Films with (11-20) faces: band gap, electron affinity and ionisation energy

7 films with (11-20) faces with their band gap, electron affinity and ionisation energy, calculated with PBE+D3(BJ) in CP2K. Geometries come from a relaxation with r2SCAN.

\begin{tabular}{lrrrrr}
\hline
crystal & crystal structure & film & band gap (eV) & electron affinity (eV) & ionisation energy (eV) \\
\hline
Ga2SbAs(11-20) & P3m1 & 10.6 Å & 0.81 & 4.0 & 4.79 \\
AlGa4As5(11-20) & R3m & 8.0 Å & 1.09 & 3.8 & 4.90 \\
Cd2Hg2Te3Se(11-20) & R3m & 6.9 Å & 1.14 & 4.0 & 5.13 \\
Cd3Hg2Se2S3(11-20) & R3m & 8.6 Å & 1.22 & 4.4 & 5.58 \\
AlGa2AsP2(11-20) & P3m1 & 7.9 Å & 1.25 & 4.2 & 5.44 \\
Mg2Hg2SeS3(11-20) & R3m & 10.5 Å & 1.40 & 4.5 & 5.89 \\
MgSe(11-20) & wurtzite & 8.4 Å & 2.90 & 3.4 & 6.26 \\
\hline
\end{tabular}

The largest band gap belongs to MgSe(11-20) at 2.90 eV, the smallest band gap to Ga2SbAs(11-20) at 0.81 eV. Ionisation energy and band gap tend to rise together in this table. For Cd3Hg2Se2S3(11-20) the ionisation energy is higher than for AlGa2AsP2(11-20) (5.58 eV, 5.44 eV), but the band gap is smaller (1.22 eV, 1.25 eV). The 4 crystals that contain selenium have a mean band gap of 1.67 eV, the others 1.05 eV.